**Computed transverse speed of sound, mean nearest-neighbour distance, estimated Vickers hardness and elastic constant C44 of crystals that contain aluminium**

For 15 crystals that contain aluminium, the transverse speed of sound, mean nearest-neighbour distance, estimated Vickers hardness and elastic constant C44 were calculated with PET-OMat-S, using UPET, and are given in the following table.

| crystal | structure | transverse speed of sound (km/s) | mean nearest-neighbour distance (Å) | estimated Vickers hardness (GPa) | C44 (GPa) |
|---|---|---|---|---|---|
| Al2GaInN4 | P-42m | 4.4 | 1.96 | 14.6 | 131.2 |
| Al3GaB2N6 | P31m | 5.9 | 1.71 | 20.7 | 118.0 |
| Al3BAs4 | P-43m | 3.6 | 2.28 | 7.4 | 60.6 |
| AlIn3P4 | P-43m | 2.9 | 2.47 | 5.2 | 44.9 |
| AlGa4P5 | R3m | 3.7 | 2.38 | 7.5 | 44.1 |
| Al2Ga2InP5 | R3m | 3.5 | 2.39 | 6.6 | 38.9 |
| Al4Sb3As | P-43m | 2.8 | 2.59 | 4.6 | 38.6 |
| AlGa2Sb3 | I-4m2 | 2.5 | 2.69 | 4.5 | 37.7 |
| AlGa4As5 | R3m | 2.9 | 2.49 | 5.9 | 34.4 |
| Al3In2P5 | R3m | 3.4 | 2.41 | 5.9 | 34.1 |
| Al2InSb2As | I-4m2 | 2.4 | 2.64 | 3.9 | 33.7 |
| Al2GaAs2N | P3m1 | 2.8 | 2.20 | 4.9 | 33.5 |
| Al3GaB2Sb6 | P31m | 2.6 | 2.47 | 4.9 | 29.0 |
| Al4Ga3Sb5As2 | R3m | 2.6 | 2.61 | 4.4 | 26.1 |
| AlIn5As3N3 | P3m1 | 2.2 | 2.32 | 4.2 | 23.5 |

The highest elastic constant C44 in the table belongs to Al2GaInN4, with 131.2 GPa, and the lowest to AlIn5As3N3, with 23.5 GPa. The transverse speed of sound and the elastic constant C44 tend to rise together across the table. An exception is Al2GaAs2N compared with AlGa2Sb3. Although Al2GaAs2N has the higher transverse speed of sound, 2.8 km/s against 2.5 km/s, its elastic constant C44 of 33.5 GPa is lower than the 37.7 GPa of AlGa2Sb3. Whether each of these crystals can be synthesized is not decided by such calculations, and some are known only as computed structures.